**Crystals of space group P3m1 that contain iridium: calculated mean nearest-neighbour distance and density**

Using PET-OMat-S as implemented in UPET 0.3.1, we computed the mean nearest-neighbour distance and density of 9 crystals of space group P3m1 that contain iridium. The table below summarizes these values. The column for mean atomic mass is derived from each formula and does not depend on the calculations.

| crystal | mean nearest-neighbour distance (Å) | mean atomic mass (u) | density (g/cm³) |
|---|---|---|---|
| CoIrRuSi6 | 2.38 | 57.86 | 6.582 |
| CuIrSbAs | 2.60 | 113.11 | 10.120 |
| Pt2IrMo3Si3 | 2.51 | 106.05 | 10.309 |
| AlCuIr | 2.55 | 94.25 | 11.288 |
| AlIr | 2.57 | 109.60 | 12.460 |
| CoIrMo2 | 2.61 | 110.76 | 12.828 |
| Ag2RhIr | 2.72 | 127.72 | 13.392 |
| NiCuIr | 2.54 | 104.82 | 13.710 |
| AgRhIr2 | 2.71 | 148.81 | 16.355 |

The mean nearest-neighbour distance and the mean atomic mass largely move together, so a larger mean nearest-neighbour distance mostly comes with a higher mean atomic mass. Compare AlCuIr with Pt2IrMo3Si3. The mean nearest-neighbour distance is larger for AlCuIr (2.55 Å against 2.51 Å), but the mean atomic mass of AlCuIr is lower (94.25 u against 106.05 u).

Some of these crystals exist only on paper, and calculations of this kind cannot show whether all of them can be made.